**Calculated volume per atom and band gap of crystals of space group C222_1 that contain silicon**

For 8 crystals of space group C222_1 that contain silicon, we calculated the volume per atom and band gap with PBEsol, using GPAW, and gathered the results in the table.

```
crystal    volume per atom (Å³)  band gap (eV)
SiCO4                      10.2          6.398
Na2ZnSiO4                  12.8          3.164
Si3GeC2                    13.3          0.231
SnSiO4                     16.1          3.003
BaCaSi4                    23.0          0.000
RbLaSi4                    23.2          0.000
Si2Ge3Sn                   23.5          0.361
CsLaSi4                    23.9          0.000
```

A larger band gap mostly comes with a smaller volume per atom. Si2Ge3Sn and BaCaSi4 go against this trend. Si2Ge3Sn has the larger band gap (0.361 eV against 0.000 eV), yet its volume per atom is larger, at 23.5 Å³ against 23.0 Å³.

Of all the crystals here, CsLaSi4 has the largest volume per atom (23.9 Å³) and SiCO4 the smallest (10.2 Å³). On average, the volume per atom is 13.0 Å³ for the 3 crystals that contain oxygen and 21.4 Å³ for the others.